The table lists the calculated maximum shift of a host atom, outward shift of the neighbours and maximum atomic spin moment of 10 point defects in crystals that contain manganese, obtained at the PBE level with VASP.

```
crystal,crystal structure,defect,max. shift of a host atom (Å),mean outward shift of neighbours (Å),max. spin moment of an atom (μB)
MnAl4Cu,I422,"Cu vacancy, cell of 23 atoms",0.10,-0.1,1.2
MnHgO3,cubic perovskite,"Hg-on-Mn antisite, cell of 40 atoms",0.16,0.2,2.7
MnBe4Ru,P6_3mc,"Be-on-Ru antisite, cell of 36 atoms",0.07,0.0,2.7
MnCo2Ge,Heusler,"Ge-on-Co antisite, cell of 32 atoms",0.14,0.1,3.1
MnIn2FeO6,P-6m2,"In vacancy, cell of 29 atoms",0.38,0.3,3.3
MnPd,CsCl type,"Mn-on-Pd antisite, cell of 32 atoms",0.05,0.0,3.9
MnCuAs,P4/nmm,"As vacancy, cell of 23 atoms",0.29,-0.1,3.9
MnZn4Te5,Cm,"Mn-on-Te antisite (site 3 of 5), cell of 30 atoms",2.13,-0.1,4.2
TiMnO3,R-3,"Mn-on-Ti antisite, cell of 40 atoms",0.05,0.0,4.3
Li2MnCl4,I4/mmm,"Li-on-Mn antisite, cell of 28 atoms",0.13,0.1,4.4
```

In this table, the outward shift of the neighbours and the maximum shift of a host atom showed no clear relation to each other.